For 6 point defects in crystals that contain zirconium, the substitution energy, change in volume per atom and distance to the site's neighbours were calculated with r2SCAN in GPAW and are given in the table.

```
crystal      crystal structure                      defect  substitution energy (eV)  change in volume (%)  mean distance to neighbours (Å)
ZrV2               cubic Laves  Hf-doped, cell of 24 atoms                      -0.1                -0.105                            3.054
ZrSO                    P4/nmm  Se-doped, cell of 24 atoms                       0.7                 1.134                            2.945
Zr2Sn2Se3S5                 Cm  Cl-doped, cell of 24 atoms                      -0.9                 1.571                            2.798
ZrHfGe2S2                 P4mm   P-doped, cell of 24 atoms                       0.8                 0.142                            2.685
ZrSn3S8                   R-3m   P-doped, cell of 24 atoms                       2.1                 1.280                            2.568
Zr3TiO8                  I-42m   N-doped, cell of 24 atoms                       5.2                 1.462                            2.179
```

Most crystals with a higher substitution energy show a smaller distance to the site's neighbours. Hf-doped ZrV2 has a higher substitution energy than Cl-doped Zr2Sn2Se3S5, -0.1 eV against -0.9 eV. Its distance to the site's neighbours is nevertheless larger, 3.054 Å against 2.798 Å.

Only neutral defects are included. Atoms added or removed are exchanged with the pure elements.